Here we give the longitudinal speed of sound, elastic constant C13 and volume per atom for 13 crystals of space group P6/mmm. These are calculated values, obtained with PET-OMat-S in UPET.

```
crystal   longitudinal speed of sound (km/s)  C13 (GPa)  volume per atom (Å³)
SrNi5                                  5.061         81                14.378
CaZn2Pd3                               4.516         69                18.243
ZrCo6Si6                               7.526        111                12.056
YPd4B                                  4.789         87                16.186
IrSn                                   4.355         91                20.476
YbPt5                                  4.068        124                18.228
ThRu3Si2                               5.787        137                16.567
CaTiGa4                                4.350         36                18.898
YCo6Ge6                                5.734         81                13.593
WMoO6                                  7.732         27                15.416
LaOs3Si2                               4.932        157                17.088
LaCu2                                  3.498         46                20.713
VCo6Ge6                                5.959        100                12.896
```

- In this set, a higher longitudinal speed of sound generally comes with a smaller volume per atom, although the relation is not strict.
- The trend has exceptions. IrSn has a higher longitudinal speed of sound than YbPt5 (4.355 km/s against 4.068 km/s), yet its volume per atom, 20.476 Å³, is larger than that of YbPt5, 18.228 Å³.
- Likewise, ThRu3Si2 has a higher longitudinal speed of sound than SrNi5 (5.787 km/s and 5.061 km/s), and yet the volume per atom is larger for ThRu3Si2, with 16.567 Å³ as opposed to 14.378 Å³ for SrNi5.
- The largest volume per atom in the table, 20.713 Å³, is found for LaCu2. At the other end, ZrCo6Si6 has the smallest volume per atom, 12.056 Å³.